Worked example with crystals of two elements and their Poisson's ratio and shear modulus

We calculated the Poisson's ratio and shear modulus for 6 crystals of two elements and collected the results in the table below. The method was PET-OMAD-S, and the program was UPET 0.3.1. The mean atomic mass in the table was not a result of the calculations. It followed directly from the chemical formula.

| crystal | Poisson's ratio | mean atomic mass (u) | shear modulus (GPa) |
|---|---|---|---|
| CaH2 (fluorite) | 0.21 | 14 | 32.99 |
| Al3Sn (C2/m) | 0.42 | 50 | 11.29 |
| AlPd (CsCl type) | 0.34 | 67 | 53.38 |
| Be2Pd3 (I4/mmm) | 0.31 | 67 | 77.34 |
| Ge7Sn (Pmn2_1) | 0.26 | 78 | 33.72 |
| Ta3Pt (Pm-3n) | 0.31 | 184 | 98.50 |

Looking down the shear modulus column, we found the largest value for Ta3Pt (98.50 GPa) and the smallest for Al3Sn (11.29 GPa). Next we compared the shear modulus with the mean atomic mass. Crystals with a higher shear modulus mostly had a higher mean atomic mass as well, though not in every case. The trend did not hold for every pair. Be2Pd3 had the higher shear modulus (77.34 GPa against 33.72 GPa), yet its mean atomic mass (67 u) was lower than that of Ge7Sn (78 u).